## Results for crystals that contain tantalum: minimum optical phonon frequency, maximum zone-centre phonon frequency without LO shift and volume per atom

We calculate the minimum optical phonon frequency, maximum zone-centre phonon frequency without LO shift and volume per atom of 10 crystals that contain tantalum with EAM, using LAMMPS, and collect the values in the table below.

| crystal | structure | min. optical phonon at Γ (cm⁻¹) | max. phonon at Γ, no LO shift (cm⁻¹) | volume per atom (Å³) |
|---|---|---|---|---|
| Ta8Co | I4/mmm | 52.2 | 165.3 | 17.288 |
| Ta2W | P-3m1 | 98.5 | 169.7 | 17.203 |
| TaW2 | P-3m1 | 112.4 | 186.3 | 16.474 |
| TaW3 | P2/m | 105.4 | 219.4 | 16.293 |
| TaW3 | Cmmm | 78.1 | 222.3 | 16.294 |
| Ti3Ta2Cu5 | P3m1 | -26.1 | 268.9 | 15.303 |
| TiTaMo2 | P2/m | 104.2 | 275.4 | 16.565 |
| Ta3Ni4 | R-3 | 58.4 | 282.9 | 13.318 |
| TaAl6Cu | P4/mmm | 89.7 | 294.1 | 16.020 |
| Ta4Co7Cu | C2/m | 60.7 | 419.6 | 13.058 |

The volume per atom is largest for Ta8Co, at 17.288 Å³, and smallest for Ta4Co7Cu, at 13.058 Å³. The table shows a general tendency for the volume per atom to decrease as the maximum zone-centre phonon frequency without LO shift increases, although not in every case. The tendency does not hold for TiTaMo2 and TaW3 (P2/m). With 275.4 cm⁻¹ against 219.4 cm⁻¹, TiTaMo2 has the higher maximum zone-centre phonon frequency without LO shift, yet its volume per atom is larger: 16.565 Å³ against 16.293 Å³. Of the crystals in the table, 3 contain copper. Their mean volume per atom is 14.794 Å³, that of the others 16.205 Å³. A negative value in this table stands for an imaginary frequency, and it indicates that the structure does not remain stable in this form.